### Calculated Poisson's ratio, density and bulk modulus of crystals of space group P3m1

The table below holds 17 crystals of space group P3m1. Its columns give the Poisson's ratio, density and bulk modulus. The values come from calculations with LDA in CP2K.

```
crystal	Poisson's ratio	density (g/cm³)	bulk modulus (GPa)
ZnSiN2	0.279	4.9	194.54
AlNiCu	0.332	7.1	167.67
SiGePbC	0.232	7.1	91.75
Si3Ge	0.218	3.2	91.38
Zn5HgS6	0.328	5.1	81.36
B2TeC	0.259	5.5	81.33
AlGa2As2P	0.249	4.5	79.03
AlInP2	0.286	3.8	78.78
GaInP2	0.272	4.6	77.50
AlIn2P3	0.286	4.2	76.12
ZnHgS2	0.353	6.4	72.37
ZnCd2S3	0.356	4.8	69.00
ZnCdSe2	0.343	5.7	61.62
AlIn2Sb2As	0.288	5.3	53.17
Sn3SeS5	0.248	5.0	41.44
Sn2TeSeS2	0.319	5.7	38.56
PTeI	0.239	5.6	31.99
```

The bulk modulus does not follow the Poisson's ratio in any clear way. Neither rises nor falls with the other. Of all crystals in the table, ZnSiN2 has the highest bulk modulus, at 194.54 GPa. The lowest bulk modulus belongs to PTeI, at 31.99 GPa. AlNiCu and Zn5HgS6 have nearly the same Poisson's ratio: 0.332 and 0.328. Their bulk modulus differs clearly: 167.67 GPa against 81.36 GPa. The 3 crystals that contain silicon have a mean bulk modulus of 125.89 GPa. The others have a mean of 72.14 GPa.